# Computed change in volume per atom, substitution energy and distance to the site's neighbours across point defects in crystals that contain tellurium

Here you will find 9 point defects in crystals that contain tellurium with their change in volume per atom, substitution energy and distance to the site's neighbours, each value calculated using r2SCAN as implemented in the unnamed code.

```
crystal      crystal structure                      defect  change in volume (%)  substitution energy (eV)  mean distance to neighbours (Å)
SrTe                 rock salt  Ba-doped, cell of 32 atoms                  1.14                       0.0                            3.433
Mo3Te4                     R-3  Bi-doped, cell of 28 atoms                  3.89                       2.7                            3.144
MgCu2GeTe4               I-42m  Pd-doped, cell of 32 atoms                  0.50                       0.3                            2.628
PdTe2                CdI2 type  Se-doped, cell of 54 atoms                 -0.45                       0.1                            2.603
NbTe2                     C2/m  Se-doped, cell of 27 atoms                 -0.92                      -0.6                            2.603
In4CuAg3Te8                P-4  As-doped, cell of 32 atoms                 -1.63                       1.0                            2.538
Ga4SnSb2Te               I-42m  As-doped, cell of 32 atoms                 -1.99                       0.3                            2.504
ZnAg2GeTe4                 I-4  As-doped, cell of 32 atoms                 -1.70                       1.0                            2.482
HgTe               zinc blende  Si-doped, cell of 54 atoms                 -1.30                       1.9                            2.474
```

At 3.89 %, Bi-doped Mo3Te4 tops the table in change in volume per atom, while As-doped Ga4SnSb2Te sits at the bottom with -1.99 %. The change in volume per atom mostly follows the distance to the site's neighbours. Crystals whose distance to the site's neighbours is larger generally show a larger change in volume per atom. A case that breaks the pattern is As-doped Ga4SnSb2Te. Its distance to the site's neighbours of 2.504 Å is larger than the 2.474 Å of Si-doped HgTe, and yet its change in volume per atom, at -1.99 %, is smaller than the -1.30 % of Si-doped HgTe.

All defects here carry no charge. Their energies refer to atoms exchanged with the pure elements.